## Distance to the site's neighbours and change in volume per atom in a set of point defects in crystals that contain sulfur

For 11 point defects in crystals that contain sulfur, the table lists the distance to the site's neighbours and change in volume per atom as computed with LDA. I ran all calculations in VASP.

```
crystal    crystal structure                                                                defect  mean distance to neighbours (Å)  change in volume (%)
MgZn4S5                  R3m                                                                 20% I                             2.83                  11.2
MgCdSeS                  R3m                                                              14.3% Br                             2.76                   2.2
CdS                     Imm2                      25% As, +0.75% biaxial strain in the (110) plane                             2.56                   1.3
ZrSn2SeS5               P3m1                                                                20% As                             2.80                   0.8
MgS                   P6_3mc                                            Hg-doped, cell of 32 atoms                             2.52                   0.8
In2S3                   R-3c                                                              12.5% Cd                             2.64                   0.1
Cd5Te4S                  R3m                                                              8.33% Sb                             2.70                  -0.4
Al2CS                    R3m     N-doped, −2% biaxial strain in the (0001) plane, cell of 28 atoms                             1.96                  -0.6
S                     P3_121  Br-doped, +1.5% biaxial strain in the (0001) plane, cell of 24 atoms                             2.64                  -0.6
SnS2               CdI2 type                                            Rh-doped, cell of 27 atoms                             2.35                  -4.4
Hg4TeSe2S               Amm2                                                              12.5% Cu                             2.42                  -4.9
```

I observe a tendency for the change in volume per atom to increase along with the distance to the site's neighbours, with some exceptions. An exception: Cd5Te4S with 8.33% Sb has a larger distance to the site's neighbours than CdS with 25% As (2.70 Å against 2.56 Å), yet its change in volume per atom of -0.4 % is smaller than the 1.3 % of CdS with 25% As.